Calculated maximum shift of a host atom and outward shift of the neighbours for point defects in crystals that contain molybdenum

For 7 point defects in crystals that contain molybdenum, we calculated the maximum shift of a host atom and outward shift of the neighbours with PBE+D3(BJ), using GPAW 26.7.0. The results are given below.

```json
[
  {"crystal": "WMoTeS3", "crystal structure": "P3m1", "defect": "Mo-on-W antisite, cell of 24 atoms", "max. shift of a host atom (Å)": 0.010, "mean outward shift of neighbours (Å)": 0.00},
  {"crystal": "MoTeS", "crystal structure": "P3m1", "defect": "S vacancy (site 1 of 4), cell of 35 atoms", "max. shift of a host atom (Å)": 0.130, "mean outward shift of neighbours (Å)": 0.04},
  {"crystal": "NbW2MoS8", "crystal structure": "P3m1", "defect": "S vacancy (site 3 of 8), cell of 35 atoms", "max. shift of a host atom (Å)": 0.077, "mean outward shift of neighbours (Å)": 0.06},
  {"crystal": "WMoSeS3", "crystal structure": "P3m1", "defect": "Se-on-Mo antisite, cell of 24 atoms", "max. shift of a host atom (Å)": 0.205, "mean outward shift of neighbours (Å)": 0.09},
  {"crystal": "TaWMo2Se8", "crystal structure": "Pmm2", "defect": "Mo vacancy (site 2 of 2), cell of 23 atoms", "max. shift of a host atom (Å)": 0.054, "mean outward shift of neighbours (Å)": -0.04},
  {"crystal": "VMoTe3S", "crystal structure": "P3m1", "defect": "Te vacancy (site 2 of 3), cell of 23 atoms", "max. shift of a host atom (Å)": 1.778, "mean outward shift of neighbours (Å)": 0.25},
  {"crystal": "WMo3Se2S6", "crystal structure": "P3m1", "defect": "S vacancy (site 3 of 6), cell of 35 atoms", "max. shift of a host atom (Å)": 0.034, "mean outward shift of neighbours (Å)": -0.03}
]
```

The maximum shift of a host atom is largest for the Te vacancy in VMoTe3S (1.778 Å) and smallest for the Mo-on-W antisite in WMoTeS3 (0.010 Å). Crystals with a larger outward shift of the neighbours tend to have a larger maximum shift of a host atom as well. The trend does not hold for the Mo-on-W antisite in WMoTeS3 and the Mo vacancy in TaWMo2Se8. Although the outward shift of the neighbours of the Mo-on-W antisite in WMoTeS3 is larger (0.00 Å compared with -0.04 Å), its maximum shift of a host atom is smaller, at 0.010 Å against 0.054 Å. Crystals that contain tellurium, 3 in number, have a mean maximum shift of a host atom of 0.639 Å, whereas the others have one of 0.092 Å.